**Crystals that contain niobium compared by Poisson's ratio, density and Debye temperature**

Here we give calculated Poisson's ratio, density and Debye temperature for 14 crystals that contain niobium. All values come from HSE06 runs in the unnamed code.

| crystal | Poisson's ratio | density (g/cm³) | elastic Debye temperature (K) |
|---|---|---|---|
| NbMoSi (P-62m) | 0.2709 | 7.92 | 543 |
| Nb6CN2 (P-31m) | 0.2938 | 8.22 | 565 |
| NbGe2 (P6_222) | 0.1971 | 8.26 | 506 |
| TiNbMo2 (F-43m) | 0.3897 | 8.64 | 324 |
| Nb4CN3 (Fmm2) | 0.2315 | 8.18 | 772 |
| NbMoSi4 (C2/m) | 0.1871 | 6.01 | 712 |
| TaNb3B4 (Pm-3m) | 0.2385 | 8.67 | 624 |
| NbAl5Ni4 (P4/mmm) | 0.2939 | 6.06 | 520 |
| NbVMo2 (F-43m) | 0.4113 | 9.13 | 305 |
| NbAl5Ir2 (I4/mmm) | 0.2286 | 8.56 | 486 |
| NbVN2 (P3m1) | 0.3943 | 6.17 | 461 |
| NbCu6Mo (P4/mmm) | 0.3587 | 9.10 | 347 |
| NbVMo2 (P4/mmm) | 0.3796 | 9.11 | 356 |
| TaNbAl6 (P4/nmm) | 0.1737 | 5.76 | 588 |

Broadly, a higher Poisson's ratio goes with a lower Debye temperature in this set. Despite a Poisson's ratio of 0.2938, higher than the 0.2286 of NbAl5Ir2, Nb6CN2 has a Debye temperature of 565 K, which is higher than the 486 K of NbAl5Ir2. For Nb4CN3 and NbAl5Ir2, the Poisson's ratio barely differs (0.2315, 0.2286), while the Debye temperature does (772 K, 486 K). The highest Poisson's ratio in the table belongs to NbVMo2 (F-43m) (0.4113), the lowest to TaNbAl6 (0.1737).